Listed below are 11 crystals that contain tantalum with their formation energy, volume per atom and maximum zone-centre phonon frequency without LO shift. These are calculated values, obtained with PBEsol in Quantum ESPRESSO 7.5.

| crystal | formation energy (eV/atom) | volume per atom (Å³) | max. phonon at Γ, no LO shift (cm⁻¹) |
|---|---|---|---|
| TaNi2Pb (Heusler) | 0.128 | 14.86 | 158.22 |
| TaW3 (Cmmm) | -0.063 | 16.06 | 212.27 |
| TaRh2Ir (P4/mmm) | -0.653 | 14.36 | 227.72 |
| TaNbSb2 (Imm2) | -0.106 | 20.67 | 239.12 |
| TiTaCu2 (Pmmm) | 0.019 | 14.03 | 273.04 |
| TaCo2 (cubic Laves) | -0.235 | 12.18 | 378.58 |
| NaTaS3 (R3c) | -0.964 | 20.71 | 474.92 |
| Li2TaSe2 (P-4m2) | -0.448 | 19.77 | 506.26 |
| TaNbC2 (P4/nmm) | -0.665 | 10.97 | 638.98 |
| TiTaNbC3 (I4mm) | -0.784 | 10.65 | 698.57 |
| TaSbO5 (Amm2) | -2.052 | 13.82 | 880.86 |

Crystals with a higher maximum zone-centre phonon frequency without LO shift tend, on the whole, to have a lower formation energy. An exception can be seen in TiTaCu2, whose maximum zone-centre phonon frequency without LO shift (273.04 cm⁻¹) is higher than that of TaRh2Ir (227.72 cm⁻¹), while its formation energy (0.019 eV/atom) is higher than that of TaRh2Ir (-0.653 eV/atom). In the table, TaSbO5 has the highest maximum zone-centre phonon frequency without LO shift and TaNi2Pb the lowest maximum zone-centre phonon frequency without LO shift, with values of 880.86 cm⁻¹ and 158.22 cm⁻¹ respectively.